### Table of work function and density of states near the Fermi level for films with (010) faces that contain lead

All entries in the table come from PBEsol calculations in VASP and give the work function and density of states near the Fermi level of 9 films with (010) faces that contain lead.

<table>
<tr><th>crystal</th><th>crystal structure</th><th>film</th><th>work function (eV)</th><th>DOS within 0.2 eV of the Fermi level (states/eV per atom)</th></tr>
<tr><td>Pb5S2O8(010)</td><td>–</td><td>15 Å, S at the surface</td><td>6.04</td><td>0.12</td></tr>
<tr><td>Pb5Se2O8(010)</td><td>–</td><td>15 Å, Se at the surface</td><td>5.31</td><td>0.14</td></tr>
<tr><td>Si3Ge3PbC(010)</td><td>Cm</td><td>11.5 Å</td><td>4.37</td><td>0.30</td></tr>
<tr><td>SrPb(010)</td><td>Cmcm</td><td>6.1 Å</td><td>2.32</td><td>0.43</td></tr>
<tr><td>CrPbO4(010)</td><td>Cmmm</td><td>10.1 Å</td><td>5.78</td><td>0.48</td></tr>
<tr><td>Pt2Ge3Pb(010)</td><td>–</td><td>12 Å, Pb at the surface</td><td>4.12</td><td>0.50</td></tr>
<tr><td>SnPb2Bi3(010)</td><td>–</td><td>13 Å, Sn at the surface</td><td>3.89</td><td>0.52</td></tr>
<tr><td>InPb2Bi3(010)</td><td>–</td><td>13 Å, In at the surface</td><td>4.07</td><td>0.53</td></tr>
<tr><td>Ba6SiGe3Pb2(010)</td><td>–</td><td>8 Å, Pb at the surface</td><td>3.14</td><td>0.96</td></tr>
</table>

Ba6SiGe3Pb2(010) has the highest density of states near the Fermi level (0.96 states/eV per atom) and Pb5S2O8(010) the lowest density of states near the Fermi level (0.12 states/eV per atom). The density of states near the Fermi level is usually lower where the work function is larger. Exceptions exist. One is InPb2Bi3(010), whose work function of 4.07 eV is larger than the 2.32 eV of SrPb(010), while its density of states near the Fermi level of 0.53 states/eV per atom is higher than the 0.43 states/eV per atom of SrPb(010). The same kind of exception is seen for CrPbO4(010) relative to Si3Ge3PbC(010). The work function of CrPbO4(010) is larger at 5.78 eV versus 4.37 eV, yet its density of states near the Fermi level of 0.48 states/eV per atom is higher than the 0.30 states/eV per atom found for Si3Ge3PbC(010). Grouping the crystals by whether they contain oxygen gives a mean density of states near the Fermi level of 0.25 states/eV per atom for the 3 that do and 0.54 states/eV per atom for the others.